We calculate the band gaps of 10 crystals of four elements with optB88-vdW, using CP2K, and collect the results in the table below. The structures come from an earlier relaxation with HSE06, not with the method used here. The mean atomic mass is not a result of the calculations. It follows directly from the formula.

| crystal | structure | mean atomic mass (u) | band gap (eV) |
|---|---|---|---|
| Cd4HgTe4Se | Imm2 | 123.96 | 0.2 |
| ZnCd2Hg2S5 | Cm | 85.17 | 0.4 |
| Sr2ZnAsP | Cmc2_1 | 69.30 | 0.5 |
| YSc3InN5 | Imm2 | 40.86 | 0.6 |
| ZnGaAsS | R3m | 60.52 | 0.8 |
| Sc3GaInN5 | Imm2 | 38.94 | 1.2 |
| BaAgSeF | P4/nmm | 85.79 | 1.2 |
| ZrHf2TiO8 | C2/m | 52.01 | 2.5 |
| Li6SiSn2F18 | P3 | 24.04 | 5.9 |
| Li6Si2SnF18 | P3 | 20.68 | 6.3 |

Sort the table by mean atomic mass, and the band gap mostly decreases along it. BaAgSeF and YSc3InN5 go against the tendency. The mean atomic mass of BaAgSeF is higher (85.79 u, compared with 40.86 u), and still its band gap is larger: 1.2 eV compared with 0.6 eV. Li6Si2SnF18 has the largest band gap in the table, 6.3 eV, and Cd4HgTe4Se has the smallest, 0.2 eV.